### Computed values of shear moduli for crystals that contain chlorine

My calculations with r2SCAN+rVV10 in the unnamed code gave the shear moduli of the 12 crystals that contain chlorine shown in the table. Unlike the other columns, the mean atomic mass comes from the formula and not from the calculations.

| crystal | shear modulus (GPa) | mean atomic mass (u) |
|---|---|---|
| CdCl2 (R-3m) | 11.69 | 61 |
| Cs2TiBr3Cl3 (R3m) | 8.33 | 73 |
| NiCl2 (R-3m) | 18.19 | 43 |
| HfCl4 (P2/c) | 8.27 | 64 |
| CoCl2 (R-3m) | 14.52 | 43 |
| Zr2TiSnN4Cl4 (Fmm2) | 30.00 | 46 |
| PbCl2 (P3m1) | 7.47 | 93 |
| Sr2SiN2Cl2 (C2/m) | 16.95 | 43 |
| HfTiCl8 (P2) | 8.61 | 51 |
| TiAsCl (P3m1) | 21.03 | 53 |
| Ba2SiN2Cl2 (C2/m) | 12.61 | 57 |
| ZnCl2 (R-3m) | 14.22 | 45 |

Crystals with a higher mean atomic mass mostly have a lower shear modulus, though this is a tendency and not a strict rule. I noticed at least one case that does not fit. With 46 u, the mean atomic mass of Zr2TiSnN4Cl4 is higher than the 43 u of CoCl2, but the shear modulus of Zr2TiSnN4Cl4 is higher, at 30.00 GPa against 14.52 GPa.